This table gives calculated work function and maximum atomic spin moment for 13 films with (110) faces. The calculations used PBEsol and were run in GPAW 26.7.0.

```json
[
  {"crystal": "CoNi2Cu(110)", "crystal structure": "Pmm2", "film": "6.0 Å", "work function (eV)": 5.108, "max. spin moment of an atom (μB)": 1.789},
  {"crystal": "MnTe(110)", "crystal structure": "rock salt", "film": "9.9 Å", "work function (eV)": 4.031, "max. spin moment of an atom (μB)": 3.977},
  {"crystal": "TiAu2(110)", "crystal structure": "I4/mmm", "film": "12.1 Å", "work function (eV)": 4.745, "max. spin moment of an atom (μB)": 0.000},
  {"crystal": "HfFeCo2(110)", "crystal structure": "–", "film": "9 Å, Fe at the surface", "work function (eV)": 4.595, "max. spin moment of an atom (μB)": 2.885},
  {"crystal": "NiCu(110)", "crystal structure": "CsCl type", "film": "11.8 Å", "work function (eV)": 5.044, "max. spin moment of an atom (μB)": 0.391},
  {"crystal": "MnZn(110)", "crystal structure": "CsCl type", "film": "4.2 Å", "work function (eV)": 4.479, "max. spin moment of an atom (μB)": 3.034},
  {"crystal": "Al2Fe3Rh5(110)", "crystal structure": "–", "film": "10 Å, Al at the surface", "work function (eV)": 4.874, "max. spin moment of an atom (μB)": 3.131},
  {"crystal": "Fe5Co2(110)", "crystal structure": "C2/m", "film": "3.8 Å", "work function (eV)": 4.611, "max. spin moment of an atom (μB)": 2.721},
  {"crystal": "MnRh2Ge(110)", "crystal structure": "Heusler", "film": "4.3 Å", "work function (eV)": 4.709, "max. spin moment of an atom (μB)": 3.712},
  {"crystal": "Co3Ni(110)", "crystal structure": "P4/mmm", "film": "5.2 Å", "work function (eV)": 4.886, "max. spin moment of an atom (μB)": 1.857},
  {"crystal": "TiAlCuIr(110)", "crystal structure": "–", "film": "8 Å, Ti at the surface", "work function (eV)": 4.251, "max. spin moment of an atom (μB)": 0.059},
  {"crystal": "NiAg(110)", "crystal structure": "–", "film": "8 Å, Ag at the surface", "work function (eV)": 4.806, "max. spin moment of an atom (μB)": 0.489},
  {"crystal": "Fe2NiPt3(110)", "crystal structure": "–", "film": "11 Å, Ni at the surface", "work function (eV)": 5.147, "max. spin moment of an atom (μB)": 2.965}
]
```

Knowing the work function of a crystal in this table gives little indication of its maximum atomic spin moment. Separating the 3 crystals that contain manganese from the rest gives mean maximum atomic spin moment values of 3.574 μB and 1.629 μB respectively.